### Formation energy and volume per atom of crystals that contain tin

The table lists the formation energy and volume per atom of 8 crystals that contain tin, calculated with PET-MAD-S 1.6 in UPET. No calculation is needed for the mean atomic mass, which the formula fixes.

```
crystal,structure,formation energy (eV/atom),volume per atom (Å³),mean atomic mass (u)
KSnBi,P6_3mc,-0.36,38.5,122.3
Cs2Sn2Br3Cl3,Amm2,-1.57,36.8,84.9
Sn2PbSe3,P-3m1,-0.51,28.2,113.6
NaLiSn4As4,P2/m,-0.28,24.7,80.4
Si2Sn,I4_1/amd,0.14,24.6,58.3
Si2Ge3Sn,Imm2,0.04,23.6,65.5
GeSnPb3C3,Pm,1.13,21.3,106.1
Si4SnC5,Imm2,-0.06,11.4,29.1
```

At 1.13 eV/atom, the formation energy of GeSnPb3C3 is the highest in the table. That of Cs2Sn2Br3Cl3, at -1.57 eV/atom, is the lowest. Where the volume per atom is larger, the formation energy is usually lower. One exception is Si2Sn. It has a larger volume per atom than Si4SnC5, 24.6 Å³ against 11.4 Å³, but a higher formation energy, 0.14 eV/atom against -0.06 eV/atom.